## Calculated density, volume per atom and formation energy of crystals that contain titanium

For 17 crystals that contain titanium, the density, volume per atom and formation energy were calculated with r2SCAN. The calculations were run in VASP, and the results are collected in the table below. The column of mean atomic masses is derived from the formula, not from the calculations.

\begin{tabular}{lrrrrr}
\hline
crystal & structure & density (g/cm³) & volume per atom (Å³) & formation energy (eV/atom) & mean atomic mass (u) \\
\hline
ZrTiRe4 & P6\_3mc & 14.6 & 16.74 & -0.345 & 147.3 \\
Ba3Ti2TaO9 & P4/mmm & 7.0 & 13.19 & -3.397 & 55.5 \\
Ti3NbMoN5 & I4mm & 6.7 & 9.92 & -1.460 & 40.2 \\
ZrTiVN3 & P-3m1 & 6.4 & 10.07 & -1.657 & 38.7 \\
BaSrTiSnO6 & F-43m & 6.2 & 13.09 & -2.981 & 48.8 \\
ZrTiCN & R3m & 6.1 & 11.24 & -1.509 & 41.3 \\
HfTi3Si4 & P2\_1/m & 5.9 & 15.34 & -0.800 & 54.3 \\
Zr2TiTaSi8 & Amm2 & 5.6 & 15.60 & -0.520 & 53.0 \\
TiNb3O8 & Immm & 5.5 & 11.45 & -2.948 & 37.9 \\
TiSe2 & P2\_1/c & 5.4 & 21.04 & -1.109 & 68.6 \\
Ti4Pb2Cl2O9 & C2/m & 5.4 & 14.98 & -2.696 & 48.3 \\
Ba2SrCaTi4O12 & I4mm & 5.3 & 12.33 & -3.455 & 39.3 \\
TiSe2 & rutile & 5.0 & 22.78 & -1.163 & 68.6 \\
ZrTiSi2 & Pmmm & 5.0 & 16.22 & -0.506 & 48.8 \\
Ba2Ti2S5O & I4/mmm & 4.4 & 20.75 & -2.119 & 54.7 \\
Mg3Ti2ZnSi2O12 & P1 & 3.7 & 10.90 & -2.982 & 24.1 \\
TiSiSnO6 & P1 & 3.7 & 14.61 & -2.596 & 32.3 \\
\hline
\end{tabular}

The volume per atom ranges from 9.92 Å³ for Ti3NbMoN5 to 22.78 Å³ for TiSe2 (rutile). A larger volume per atom usually goes together with a higher mean atomic mass in this table. TiSiSnO6 and ZrTiCN run against this tendency. TiSiSnO6 has the larger volume per atom (14.61 Å³ against 11.24 Å³), yet its mean atomic mass is lower (32.3 u against 41.3 u). Among the 3 entries that contain nitrogen, the mean volume per atom is 10.41 Å³. Among the other entries, it is 15.64 Å³. Calculations of this kind do not show whether all of these crystals can be made. Some of them exist only on paper.